# Densities of states near the Fermi level of crystals of space group P3m1

Here we turn to 11 crystals of space group P3m1. Their densities of states near the Fermi level, as calculated with SCAN in GPAW, are listed in the table that follows. All crystal structures had first been relaxed with rev-vdW-DF2, and the calculations were then carried out on those structures. The column for the mean atomic mass requires no calculation, as it is given by the formula of each crystal.

```
crystal     DOS within 0.2 eV of the Fermi level (states/eV per atom)  mean atomic mass (u)
Si3Ge2SnC2                                                       0.18                 46.53
Si3Ge2PbC2                                                       0.16                 57.59
HfMoTe2S2                                                        0.34                 98.96
ReWTeS3                                                          0.35                 98.97
TaMoTe2S2                                                        0.55                 99.37
SiPb3C2                                                          0.29                112.28
NbBiCl                                                           0.51                112.45
AuGe2SbTe5                                                       0.61                122.44
AuSn2SbTe5                                                       0.56                132.68
PtTeSe                                                           0.29                133.88
AuPb2SbTe5                                                       0.65                152.35
```

The density of states near the Fermi level ranges from 0.16 states/eV per atom for Si3Ge2PbC2 up to 0.65 states/eV per atom for AuPb2SbTe5. We can see a general tendency here: where the mean atomic mass is higher, the density of states near the Fermi level is mostly higher as well. PtTeSe is one case that doesn't fit. Its mean atomic mass of 133.88 u is higher than the 99.37 u of TaMoTe2S2. Its density of states near the Fermi level of 0.29 states/eV per atom is lower than the 0.55 states/eV per atom of TaMoTe2S2. A similar mean atomic mass does not guarantee a similar density of states near the Fermi level. For HfMoTe2S2 and TaMoTe2S2 the mean atomic mass is 98.96 u and 99.37 u, but the density of states near the Fermi level is 0.34 states/eV per atom and 0.55 states/eV per atom. If we separate out the 3 crystals that contain antimony, their mean density of states near the Fermi level comes to 0.61 states/eV per atom, compared with 0.33 states/eV per atom for the others. Along AuGe2SbTe5 0.61 states/eV per atom, AuSn2SbTe5 0.56 states/eV per atom, AuPb2SbTe5 0.65 states/eV per atom, where only one element changes and it descends its group, the density of states near the Fermi level shows no consistent rise or fall.